# Calculated bulk modulus, Young's modulus and lattice parameter a for crystals of space group P31m that contain phosphorus

The values in this table were calculated, not taken from elsewhere: bulk modulus, Young's modulus and lattice parameter a for 15 crystals of space group P31m that contain phosphorus, from PET-MAD-S 1.6 runs in UPET 0.3.1.

```
crystal       bulk modulus (GPa)  Young's modulus (GPa)   a (Å)
AlB2Sb3P6                     43                     74  6.2016
Al6Sb3As2P                    60                     83  7.1938
Al6Sb3AsP2                    62                     84  7.1485
Al6Sb2As3P                    63                     91  7.1002
Al6SbAs3P2                    68                    100  6.9595
Al3GaIn2P6                    75                    104  6.8595
Al3Ga2InP6                    78                    113  6.7669
Al5GaP6                       81                    121  6.6930
Al6P5N                        96                    141  6.4682
Al2Ga3InP3N3                 116                    160  6.1110
GaIn2B3P3N3                  145                    191  5.7297
GaB5P6                       152                    295  5.7121
Ga2InB3P3N3                  154                    230  5.6339
AlB5P5N                      164                    314  5.5210
B6P5N                        185                    398  5.3618
```

Crystals with a higher bulk modulus mostly had a smaller lattice parameter a. This did not hold for Al6SbAs3P2 compared with AlB2Sb3P6. With a higher bulk modulus of 68 GPa against 43 GPa, Al6SbAs3P2 still had a larger lattice parameter a, 6.9595 Å against 6.2016 Å.

I split the table into the 6 crystals that contain boron and the remainder. The mean lattice parameter a was 5.6933 Å for the first group and 6.8112 Å for the second. In terms of lattice parameter a, Al6Sb3As2P was at the top with 7.1938 Å and B6P5N at the bottom with 5.3618 Å.